Exercise: density, mean nearest-neighbour distance and density of states near the Fermi level for crystals that contain chromium

This exercise uses 13 crystals that contain chromium. Their density, mean nearest-neighbour distance and density of states near the Fermi level come from calculations with PBEsol in the unnamed code.

```
crystal    structure  density (g/cm³)  mean nearest-neighbour distance (Å)  DOS within 0.2 eV of the Fermi level (states/eV per atom)
VCrN2           I4mm              5.4                                 1.92                                                      0.481
TaCrMoC3        P3m1             10.3                                 2.13                                                      0.463
Cr3CoAs4        P2/m              7.2                                 2.43                                                      0.764
Cr2GaAuO4       C2/m              7.9                                 2.00                                                      0.247
Cr3Rh          Pm-3n              9.0                                 2.35                                                      1.583
CrP             Pnma              5.9                                 2.28                                                      0.817
CrIr3Si4          R3             11.8                                 2.37                                                      0.645
CrWN2             Cm             10.5                                 2.01                                                      0.555
CrMoSe2C2       P2/m              6.4                                 2.09                                                      0.487
CrMoC2S2        P2/m              5.1                                 2.03                                                      0.495
CrCoSi2         P2_1              6.2                                 2.29                                                      0.796
TaCrAlC       P6_3mc              9.0                                 2.18                                                      0.545
Ta2CrWN2        P4mm             15.0                                 2.12                                                      0.272
```

Crystals with a higher density of states near the Fermi level mostly have a larger mean nearest-neighbour distance as well. Not every pair follows the trend. Take CrWN2 and TaCrMoC3, with a density of states near the Fermi level of 0.555 states/eV per atom and 0.463 states/eV per atom. The mean nearest-neighbour distance values are 2.01 Å and 2.13 Å. So the mean nearest-neighbour distance of CrWN2 is smaller, against the trend. CrP and CrIr3Si4 give a second exception. CrP has the higher density of states near the Fermi level, 0.817 states/eV per atom against 0.645 states/eV per atom. Yet its mean nearest-neighbour distance is smaller, at 2.28 Å against 2.37 Å for CrIr3Si4.